Minimum optical phonon frequency and formation energy of crystals of space group Fm-3m

The minimum optical phonon frequency and formation energy shown for these 8 crystals of space group Fm-3m are calculated values, obtained with PET-OMAD-S in UPET.

```
crystal    min. optical phonon at Γ (cm⁻¹)  formation energy (eV/atom)
Ta3Nb                                   95                        0.00
AuSn3                                   48                        0.03
Rb2TiCl6                                40                       −1.87
K2InBiI6                               −55                       −0.93
Ba2LaSbS6                             −104                       −1.33
Ba2SbPS6                              −119                       −0.93
ScPb2PS6                              −155                       −0.47
ScPb2BiS6                             −164                       −0.33
```

Set against each other, the minimum optical phonon frequencies and formation energies of these crystals scatter without a clear pattern.

In the table, negative phonon frequencies stand for imaginary ones. An imaginary frequency means the structure is not stable in this form.